We calculate the density and volume per atom of 14 crystals of space group P-6m2 that contain tin. We use PET-OMat-S and run the calculations in UPET. The table below shows the results. We list the mean atomic mass for comparison. It comes from the formula, not from the calculations.

```
crystal     density (g/cm³)  mean atomic mass (u)  volume per atom (Å³)
Mn6SnBi               9.865                 82.16                13.831
GaCu6Sn               8.741                 71.21                13.529
CoCuSn2               8.217                 89.97                18.183
AlCu6Sn               8.140                 65.87                13.438
V3Fe3Sn2              7.876                 69.72                14.701
CdCu2Sn               7.837                 89.55                18.975
LaCeCu2Sn2            7.347                107.26                24.241
Ag2SnPbO4             7.226                 75.71                17.397
SnPb                  6.742                162.95                40.133
GeSn                  5.288                 95.67                30.041
Ti4AlSnC2             5.157                 45.15                14.539
SrSnP                 4.582                 79.10                28.666
SiSn                  4.366                 73.40                27.916
Y2ZnSnS6              3.780                 55.43                24.349
```

As a rule, a larger volume per atom comes with a lower density. The rule is a tendency, not a law. Ti4AlSnC2 has a volume per atom of 14.539 Å³ and a density of 5.157 g/cm³. CdCu2Sn has a larger volume per atom, 18.975 Å³. Its density, 7.837 g/cm³, is nonetheless higher. This pair goes against the trend. CdCu2Sn packs its atoms less tightly than Ti4AlSnC2 does, but it is still denser. The reason is mass: 89.55 u per atom on average for CdCu2Sn, 45.15 u for Ti4AlSnC2. With density as mass over volume per atom, the heavier atoms win. Another exception comes from SnPb and Y2ZnSnS6. The volume per atom of SnPb is 40.133 Å³, and that of Y2ZnSnS6 is 24.349 Å³. So SnPb has the larger volume per atom. Still, its density of 6.742 g/cm³ is higher than the 3.780 g/cm³ of Y2ZnSnS6. The crystal SnPb has the larger volume per atom, yet it is the denser one. Its atoms are heavier on average: 162.95 u against 55.43 u for Y2ZnSnS6. Density is mean atomic mass over volume per atom, so the heavier atoms decide the matter. AlCu6Sn shows the smallest volume per atom, 13.438 Å³. SnPb shows the largest, 40.133 Å³.